### Carbon-doped crystals: substitution energy and density of states near the Fermi level

For 17 carbon-doped crystals, we calculated substitution energy and density of states near the Fermi level with r2SCAN, using the unnamed plane-wave code. The results are given in the following table.

```
crystal     crystal structure                                                               defect  substitution energy (eV)  DOS within 0.4 eV of the Fermi level (states/eV per atom)
HfTi4N5                  R-3m                                            C-doped, cell of 40 atoms                      1.50                                                        0.4
HfTi7N4                  Amm2                                            C-doped, cell of 24 atoms                      1.85                                                        0.5
MoN                    P6_3mc                                            C-doped, cell of 32 atoms                      1.08                                                        0.4
Mn3N2                  I4/mmm                                            C-doped, cell of 40 atoms                      1.55                                                        0.3
ZrNbN2                  P-6m2                                            C-doped, cell of 36 atoms                      1.49                                                        0.4
V3GeN                    Cmcm                                            C-doped, cell of 30 atoms                      1.18                                                        0.7
AcN                  wurtzite                                            C-doped, cell of 48 atoms                      3.68                                                        0.2
RuO2                 P4_2/mnm                                            C-doped, cell of 24 atoms                      4.02                                                        0.6
W2MoN3                  P-6m2    C-doped, +2% biaxial strain in the (0001) plane, cell of 24 atoms                     -0.95                                                        0.3
TiN                    I4/mmm  C-doped, +0.75% biaxial strain in the (001) plane, cell of 32 atoms                      1.60                                                        0.4
Nb4N5                    I4/m                                            C-doped, cell of 36 atoms                      1.60                                                        0.2
Co3CuN                  Pm-3m                                            C-doped, cell of 40 atoms                      0.67                                                        0.5
WMoN2                P6_3/mmc                                            C-doped, cell of 32 atoms                      0.11                                                        0.4
Zr2InN               P6_3/mmc                                            C-doped, cell of 32 atoms                      1.26                                                        0.4
TaWN2                    Pmm2                                            C-doped, cell of 24 atoms                      0.51                                                        0.3
Zr2HfTi2N5                 Cm                                            C-doped, cell of 30 atoms                      1.60                                                        0.4
Ni2B                   I4/mcm                                            C-doped, cell of 24 atoms                      2.25                                                        0.6
```

In this table, the substitution energy and the density of states near the Fermi level show no clear relation to each other. At the upper end of the substitution energy column stands C-doped RuO2 with 4.02 eV. At the lower end stands C-doped W2MoN3 with -0.95 eV. The defects are treated as neutral. Atoms added or removed are exchanged with the pure elements, and the energies are given on that basis.